Minimum direct gaps of crystals that contain sodium

Calculations with GLLB-SC in GPAW 26.7.0 were carried out for 11 crystals that contain sodium. The table lists the resulting minimum direct gaps. Before these calculations, all structures were relaxed with PBE. The mean atomic mass column was taken from the formula, not from the calculations.

| crystal | structure | minimum direct gap (eV) | mean atomic mass (u) |
|---|---|---|---|
| NaInGeS4 | P6_3 | 2.5 | 48 |
| NaInS2 | R-3m | 3.6 | 50 |
| K5NaSe3 | P-62m | 4.2 | 51 |
| NaNbO3 | R3c | 5.1 | 33 |
| NaNbO3 | R3m | 5.5 | 33 |
| NaC | I4_1/acd | 6.5 | 18 |
| NaTaO3 | Cmcm | 6.7 | 50 |
| NaHO | Cmcm | 6.8 | 13 |
| Na3HF2 | C2/m | 8.5 | 18 |
| NaCl | rock salt | 9.4 | 29 |
| NaLiB2O4 | I-4 | 11.0 | 14 |

A larger minimum direct gap mostly went together with a lower mean atomic mass. The trend did not hold for NaTaO3 compared with NaNbO3 (R3c). Although NaTaO3 had the larger minimum direct gap (6.7 eV versus 5.1 eV), its mean atomic mass (50 u) was higher than that of NaNbO3 (R3c) (33 u). The tendency also failed for K5NaSe3 compared with NaInGeS4. The minimum direct gap was larger for K5NaSe3, at 4.2 eV against 2.5 eV for NaInGeS4, and yet the mean atomic mass of K5NaSe3, at 51 u, was higher than the 48 u of NaInGeS4. The upper end of the minimum direct gap range was 11.0 eV, for NaLiB2O4. The lower end was 2.5 eV, for NaInGeS4. Similar minimum direct gap did not mean similar mean atomic mass here: NaTaO3 and NaHO had 6.7 eV and 6.8 eV, but 50 u and 13 u.